# Crystals that contain hafnium: bulk modulus and minimum direct gap

Below are 8 crystals that contain hafnium with their bulk modulus and minimum direct gap, calculated with PBE using GPAW.

\begin{tabular}{lrrr}
\hline
crystal & structure & bulk modulus (GPa) & minimum direct gap (eV) \\
\hline
HfNF & Pmn2\_1 & 127.04 & 2.75 \\
HfSn3C4 & P-43m & 128.99 & 2.14 \\
Sr2HfPbO6 & Fm-3m & 137.55 & 2.42 \\
CaHfO3 & cubic perovskite & 166.15 & 3.99 \\
Sr2HfTiO6 & Fm-3m & 166.28 & 2.51 \\
Sr2HfGeO6 & Fm-3m & 169.95 & 4.15 \\
HfGeO4 & I-4m2 & 176.03 & 2.96 \\
HfSi5N8 & R-3m & 259.14 & 1.86 \\
\hline
\end{tabular}

The minimum direct gap and the bulk modulus show no clear relation in this table. Of all entries, HfSi5N8 has the highest bulk modulus (259.14 GPa) and HfNF the lowest bulk modulus (127.04 GPa).